C-axis product of resistivity and mean free path and mean nearest-neighbour distance for crystals of space group P-6m2

Listed: c-axis product of resistivity and mean free path and mean nearest-neighbour distance of 8 crystals of space group P-6m2. All values were calculated with r2SCAN in the unnamed code.

| crystal | c-axis product of resistivity and mean free path (×10⁻¹⁶ Ω m²) | mean nearest-neighbour distance (Å) |
|---|---|---|
| TaNbSi2 | 8.07 | 2.4886 |
| Cu2AgSn | 7.79 | 2.5399 |
| RhRu5 | 5.41 | 2.6286 |
| IrRu5 | 5.00 | 2.6362 |
| TiTaCu2 | 8.60 | 2.7430 |
| TiAl | 16.50 | 2.8053 |
| LaZnAl | 10.28 | 2.8685 |
| ZrTi | 33.46 | 2.9505 |

The mean nearest-neighbour distance and the c-axis product of resistivity and mean free path tend to increase together. IrRu5 and TaNbSi2 run against this. IrRu5 has the larger mean nearest-neighbour distance (2.6362 Å against 2.4886 Å), but its c-axis product of resistivity and mean free path, 5.00 ×10⁻¹⁶ Ω m², is smaller than the 8.07 ×10⁻¹⁶ Ω m² of TaNbSi2. Of all entries, the mean nearest-neighbour distance is largest for ZrTi, at 2.9505 Å, and smallest for TaNbSi2, at 2.4886 Å.